The table lists the formation energy, density and mean nearest-neighbour distance of 10 crystals that contain hafnium, calculated with PBEsol in VASP.

<table>
<tr><th>crystal</th><th>structure</th><th>formation energy (eV/atom)</th><th>density (g/cm³)</th><th>mean nearest-neighbour distance (Å)</th></tr>
<tr><td>HfCoSb</td><td>half-Heusler</td><td>0.2406</td><td>10.0</td><td>2.68</td></tr>
<tr><td>Hf3Zn2Au</td><td>P-3m1</td><td>−0.2557</td><td>13.3</td><td>2.83</td></tr>
<tr><td>HfSn3Se4S4</td><td>R3m</td><td>−0.6018</td><td>5.5</td><td>2.60</td></tr>
<tr><td>Hf2Ni8As3P</td><td>Amm2</td><td>−0.6337</td><td>10.2</td><td>2.34</td></tr>
<tr><td>HfMoN</td><td>Pmn2_1</td><td>−0.9734</td><td>12.1</td><td>2.12</td></tr>
<tr><td>ZrHf3S8</td><td>Amm2</td><td>−1.3765</td><td>6.2</td><td>2.51</td></tr>
<tr><td>Hf2CN</td><td>Imma</td><td>−1.5677</td><td>13.5</td><td>2.27</td></tr>
<tr><td>HfSnPb2O6</td><td>P4/mmm</td><td>−2.0535</td><td>9.8</td><td>2.21</td></tr>
<tr><td>HfWGeSnO8</td><td>Imm2</td><td>−2.1791</td><td>8.0</td><td>1.98</td></tr>
<tr><td>ZrHfCd2O6</td><td>P4/mmm</td><td>−2.2526</td><td>7.3</td><td>2.20</td></tr>
</table>

In most cases, a crystal with a larger mean nearest-neighbour distance also has a higher formation energy. Hf2CN goes against this: its mean nearest-neighbour distance is larger than that of HfMoN (2.27 Å against 2.12 Å), yet its formation energy is lower (−1.5677 eV/atom against −0.9734 eV/atom). HfCoSb has the highest formation energy in the table, 0.2406 eV/atom, and ZrHfCd2O6 the lowest formation energy, −2.2526 eV/atom.